# Comparing volume per atom and formation energy in crystals that contain silver

Each row is one of 12 crystals that contain silver, with its volume per atom and formation energy as calculated with PET-OMAD-S in UPET.

| crystal | structure | volume per atom (Å³) | formation energy (eV/atom) |
|---|---|---|---|
| Zn7Ag | P-6m2 | 14.142 | -0.047 |
| MgAg | R-3m | 18.106 | -0.111 |
| AgAsSe2 | R3m | 20.929 | -0.051 |
| Al4Ag | I4/mmm | 16.155 | -0.027 |
| Hf2AgN3 | R-3m | 13.338 | -1.305 |
| LaAgPb2 | P4/nmm | 26.716 | -0.382 |
| InAg6Sn | P4/mmm | 18.001 | -0.042 |
| Ag2AuSn | P3m1 | 18.804 | 0.067 |
| Mg4Ag4Bi3Sb | P-43m | 23.879 | -0.174 |
| TaAgS3 | Cmcm | 17.893 | -0.749 |
| Sc4CuAg3 | Im-3m | 18.674 | -0.274 |
| MgZnAg | Cmcm | 17.213 | -0.008 |

Nothing in the table has a volume per atom above that of LaAgPb2, 26.716 Å³, or below that of Hf2AgN3, 13.338 Å³. Here the formation energy doesn't say much about the volume per atom, and the two don't line up in any clear way.